For 11 crystals of space group R-3m that contain arsenic I calculated the densities with PET-OMat-S, running the calculations in UPET. The table lists the results. The mean atomic mass is not a result of the calculations. It follows directly from each formula.

```
crystal   mean atomic mass (u)  density (g/cm³)
Li4AsCl                     23             1.95
Mg6SbAs3                    49             3.24
B6As                        20             3.56
Al2AsP                      40             3.80
Al4As3                      48             4.11
CaGa2As2                    66             4.61
GaAs                        72             4.95
BAs                         43             5.03
FeNiAs4                     69             7.09
Rh4SbAs                    101             9.87
Ir6GeAs                    163            17.69
```

The density is highest for Ir6GeAs, at 17.69 g/cm³, and lowest for Li4AsCl, at 1.95 g/cm³. Most crystals with a higher density also come out with a higher mean atomic mass. Against this tendency, the mean atomic mass of Al2AsP (40 u) is lower than that of Mg6SbAs3 (49 u), although Al2AsP has a higher density (3.80 g/cm³ against 3.24 g/cm³). The larger volume per atom of Mg6SbAs3 explains why it is less dense than Al2AsP despite its heavier atoms. It is 25.3 Å³, while that of Al2AsP is 17.5 Å³. Because density is mean atomic mass divided by volume per atom, this is the whole reason.